We have now calculated the surface energy, ionisation energy and mean nearest-neighbour distance for 7 films with (010) faces, using PBEsol in Quantum ESPRESSO, and the results are collected in the table.

| crystal | crystal structure | film | surface energy (J/m²) | ionisation energy (eV) | mean nearest-neighbour distance (Å) |
|---|---|---|---|---|---|
| PbCl2(010) | Pnma | 9.0 Å | 0.1 | 7.0 | 2.7583 |
| Pb5SeS4(010) | Immm | 5.9 Å | 0.2 | 4.4 | 2.6891 |
| In3SbP2(010) | Imm2 | 19.3 Å | 0.7 | 4.6 | 2.5827 |
| Al3Sb2As(010) | Imm2 | 6.4 Å | 0.7 | 5.1 | 2.5433 |
| LaNbO4(010) | C2/c | 5.7 Å | 1.0 | 6.8 | 1.9271 |
| La2MgTiO6(010) | P2_1/c | 11.1 Å | 1.2 | 5.8 | 2.0245 |
| LiYO2(010) | P2_1/c | 6.1 Å | 1.4 | 4.6 | 1.9434 |

The surface energy is highest for LiYO2(010) and lowest for PbCl2(010), with values of 1.4 J/m² and 0.1 J/m². As a rough rule here, the larger the mean nearest-neighbour distance, the lower the surface energy. A case that breaks the pattern is La2MgTiO6(010) next to LaNbO4(010). Its mean nearest-neighbour distance is larger, 2.0245 Å compared with 1.9271 Å, and still its surface energy is higher, 1.2 J/m² compared with 1.0 J/m². Averaged over the 3 crystals that contain oxygen, the surface energy is 1.2 J/m². The other crystals average 0.4 J/m².